The table below lists the band gap and effective hole mass of 11 crystals that contain scandium, all calculated with r2SCAN in VASP 6.6.1. Before these calculations, all structures were relaxed with PBE.

```
crystal      structure  band gap (eV)  hole mass (mₑ)
Sc2PbTe4          Pnma           0.87           0.394
Sc5In3N8          Pmm2           1.33           0.661
YSc2AlN4          Cccm           0.86           0.368
Sc4AlN5           C2/m           0.63           0.403
YScN2           P4/mmm           0.45           0.365
YSc2Al2InN6         C2           1.95           0.470
Sc2HfPbO6       Pmn2_1           3.57           1.808
ScZn2CuSe4       I-42m           1.58           1.073
ScTaSi2O8        I-4m2           4.03           2.529
ScTaO4          I4_1md           3.63           2.218
ScGaN2              Cm           2.90           1.711
```

On the whole, a larger band gap goes with a larger effective hole mass in this table. Sc2PbTe4 and Sc4AlN5 run against this tendency: the band gap of Sc2PbTe4 is larger (0.87 eV against 0.63 eV), yet its effective hole mass is smaller (0.394 mₑ against 0.403 mₑ). The 3 crystals that contain oxygen have a mean band gap of 3.74 eV, the others one of 1.32 eV.